Electron affinity, minimum direct gap and ionisation energy, computed for sheets that contain tellurium

This table lists electron affinity, minimum direct gap and ionisation energy for 6 sheets that contain tellurium, all calculated with HSE06+D3(BJ) in VASP. The atomic positions and cells were relaxed with PBE+D3(BJ) first.

| crystal | form | electron affinity (eV) | minimum direct gap (eV) | ionisation energy (eV) |
|---|---|---|---|---|
| InTe | single layer | 3.534 | 2.4 | 5.9 |
| BiSb3Te6 | single layer | 4.146 | 1.3 | 5.3 |
| Sb2Te2Se | 2 layers | 4.312 | 0.7 | 4.9 |
| Bi2Te3 | 2 layers | 4.325 | 0.9 | 5.2 |
| Bi3SbTe6 | 2 layers | 4.337 | 0.8 | 5.1 |
| Sb2Te3 | 3 layers | 4.349 | 0.4 | 4.8 |

Electron affinity and ionisation energy mostly pull in opposite directions in this table. Bi2Te3 and Sb2Te2Se don't follow the trend. The electron affinity of Bi2Te3 is 4.325 eV, that of Sb2Te2Se 4.312 eV, yet Bi2Te3 has the higher ionisation energy: 5.2 eV against 4.9 eV. Of all the crystals listed, Sb2Te3 comes out with the largest electron affinity, 4.349 eV, while InTe has the smallest, 3.534 eV.